## Log entry: density of states near the Fermi level, Fermi velocity and density of elemental crystals

Below are the density of states near the Fermi level, Fermi velocity and density for 20 elemental crystals. I computed every value with rVV10 in VASP.

| crystal | DOS within 0.2 eV of the Fermi level (states/eV per atom) | mean Fermi velocity (×10⁵ m/s) | density (g/cm³) |
|---|---|---|---|
| Pd (fcc) | 2.404 | 2.689 | 11.210 |
| Fe (fcc) | 1.457 | 3.760 | 8.646 |
| Rh (fcc) | 1.445 | 5.633 | 11.815 |
| Tc (fcc) | 1.163 | 6.501 | 10.930 |
| Ta (P6/mmm) | 1.103 | 4.450 | 15.764 |
| Ti (P6/mmm) | 1.040 | 2.118 | 4.632 |
| Ir (fcc) | 1.014 | 7.300 | 21.189 |
| Fe (bcc) | 0.999 | 3.949 | 8.102 |
| Re (fcc) | 0.883 | 7.029 | 20.048 |
| K (bcc) | 0.723 | 8.362 | 0.958 |
| Mo (bcc) | 0.632 | 7.647 | 9.841 |
| Te (Pm-3m) | 0.605 | 15.262 | 6.219 |
| Li (fcc) | 0.494 | 7.909 | 0.588 |
| W (bcc) | 0.447 | 7.791 | 18.470 |
| Na (bcc) | 0.443 | 10.910 | 1.099 |
| Al (hcp) | 0.423 | 14.745 | 2.719 |
| Cu (fcc) | 0.306 | 10.892 | 8.665 |
| Au (fcc) | 0.301 | 13.058 | 17.523 |
| Ag (hcp) | 0.294 | 13.190 | 9.842 |
| Ag (C2/m) | 0.277 | 13.858 | 9.871 |

The density does not follow the Fermi velocity in any obvious way here. The density runs from 0.588 g/cm³ for Li up to 21.189 g/cm³ for Ir.